The table below lists the transverse speed of sound, Poisson's ratio and lattice parameter a of 12 crystals of space group Amm2 that contain platinum, all calculated with EAM in LAMMPS 22 Jul 2025. Not every crystal here is necessarily makeable, and these calculations cannot settle that. Some exist only on paper.

```
crystal	transverse speed of sound (km/s)	Poisson's ratio	a (Å)
Fe6CoPt	2.8	0.322	4.0161
FeNiCu5Pt	2.2	0.332	4.1885
Fe2Co2NiPt	2.4	0.349	2.8476
Fe2Ni2Pd3Pt	2.1	0.356	3.6799
Co2Ni2Pd3Pt	2.2	0.357	2.6678
Fe2Ni4PdPt	2.1	0.360	3.6007
Fe3NiPdPt	2.0	0.360	3.6474
Fe4NiCu2Pt	2.0	0.364	4.1572
Cu3AgPt2	1.8	0.367	3.7382
Co2Ni2PdPt3	2.0	0.372	2.6626
Fe9NiPdPt	1.9	0.374	3.6128
Fe6Co2NiPt3	1.8	0.384	3.6208
```

At the top end of the Poisson's ratio range sits Fe6Co2NiPt3 with 0.384, and at the bottom end sits Fe6CoPt with 0.322. There is a general tendency for the Poisson's ratio to be lower in crystals whose transverse speed of sound is higher. Exceptions exist. For Fe9NiPdPt, the transverse speed of sound is 1.9 km/s and the Poisson's ratio 0.374, for Cu3AgPt2 they are 1.8 km/s and 0.367, so the transverse speed of sound of Fe9NiPdPt is higher while its Poisson's ratio is higher.